# Computed density and Young's modulus for a set of crystals of space group C2/m

The density and Young's modulus shown for these 9 crystals of space group C2/m are calculated values, obtained with PBE+D3(BJ) in VASP.

| crystal | density (g/cm³) | Young's modulus (GPa) |
|---|---|---|
| As | 6.4 | 109.0 |
| As2Te3 | 6.5 | 62.5 |
| Sb4Te5Se | 6.5 | 62.2 |
| InSe | 6.2 | 47.2 |
| Y2GeI2 | 5.3 | 41.3 |
| ZnCdBr4 | 5.1 | 26.8 |
| LiAsBr4 | 4.2 | 24.6 |
| LiBiI4 | 5.5 | 21.4 |
| AgAsBr4 | 5.0 | 20.6 |

Averaged over the 3 crystals that contain bromine, the density comes to 4.8 g/cm³. For the others it is 6.1 g/cm³. Where the Young's modulus is higher, the density is usually higher too. One pair that goes against it is ZnCdBr4 and LiBiI4. Although ZnCdBr4 has the higher Young's modulus, 26.8 GPa compared with 21.4 GPa, its density of 5.1 g/cm³ is lower than the 5.5 g/cm³ of LiBiI4.